Calculated surface energy and mean nearest-neighbour distance of films with (110) faces

The surface energy and mean nearest-neighbour distance of 11 films with (110) faces are given in the table below. None of these values is measured: each was calculated with PET-OMAD-S in UPET 0.3.1.

| crystal | crystal structure | film | surface energy (J/m²) | mean nearest-neighbour distance (Å) |
|---|---|---|---|---|
| HfFeSe(110) | half-Heusler | 10.1 Å | 1.332 | 2.417 |
| TaAlOs2(110) | Heusler | 4.4 Å | 2.818 | 2.563 |
| CsKS(110) | half-Heusler | 13.7 Å | 0.200 | 3.240 |
| ScAl2GaN4(110) | P4mm | 10.7 Å | 1.049 | 2.019 |
| NaAgCl2(110) | P4/mmm | 5.5 Å | 0.153 | 2.682 |
| AuPt(110) | P4/mmm | 10.1 Å | 1.634 | 2.767 |
| In2Au(110) | antifluorite | 9.2 Å | 0.694 | 2.812 |
| ZnO(110) | rock salt | 9.0 Å | 1.563 | 2.039 |
| AlPt(110) | P2_13 | 6.9 Å | 1.840 | 2.505 |
| Cu2SiS3(110) | Cmc2_1 | 16.3 Å | 0.386 | 2.158 |
| AlGaRu2(110) | P4/mmm | 4.2 Å | 2.140 | 2.547 |

The surface energy and the mean nearest-neighbour distance do not appear to be related in any obvious way here. The surface energy is highest for TaAlOs2(110), at 2.818 J/m², and lowest for NaAgCl2(110), at 0.153 J/m². For the 4 crystals that contain aluminium, the average surface energy comes to 1.962 J/m², against 0.852 J/m² for the remaining crystals.